### Point defects in crystals that contain nitrogen: maximum shift of a host atom, density of states near the Fermi level and outward shift of the neighbours

For 6 point defects in crystals that contain nitrogen we ran LDA calculations in CP2K. The table shows the resulting maximum shift of a host atom, density of states near the Fermi level and outward shift of the neighbours.

```
crystal    crystal structure                                              defect  max. shift of a host atom (Å)  DOS within 0.4 eV of the Fermi level (states/eV per atom)  mean outward shift of neighbours (Å)
Al2InPN2                P3m1    P-on-N antisite (next to 1 Al), cell of 24 atoms                          0.556                                                      0.066                                   0.6
Ti5CN4                  C2/m          Ti vacancy (next to 6 N), cell of 29 atoms                          0.113                                                      0.288                                   0.1
Ca6SiBiN2              Fm-3m                 Bi-on-Si antisite, cell of 40 atoms                          0.052                                                      0.377                                   0.1
Ti4CN3                 Pm-3m  Ti vacancy (next to 2 C and 4 N), cell of 31 atoms                          0.070                                                      0.311                                   0.0
In3AsPN                 P3m1                         N vacancy, cell of 23 atoms                          0.598                                                      0.203                                   0.0
Al3Ga3PN5               P3m1           N vacancy (site 5 of 5), cell of 35 atoms                          0.105                                                      0.161                                  −0.1
```

The N vacancy in In3AsPN comes out on top in maximum shift of a host atom, at 0.598 Å, while the Bi-on-Si antisite in Ca6SiBiN2 sits at the bottom with 0.052 Å. On the whole, a larger maximum shift of a host atom goes with a lower density of states near the Fermi level in this table. Expect some exceptions. Not every pair follows this. For the Ti vacancy in Ti5CN4 the maximum shift of a host atom is 0.113 Å and the density of states near the Fermi level is 0.288 states/eV per atom. For the N vacancy in Al3Ga3PN5 they are 0.105 Å and 0.161 states/eV per atom. So the larger maximum shift of a host atom here comes with the higher density of states near the Fermi level. The 3 crystals that contain phosphorus have a mean maximum shift of a host atom of 0.420 Å. For the others the mean is 0.078 Å.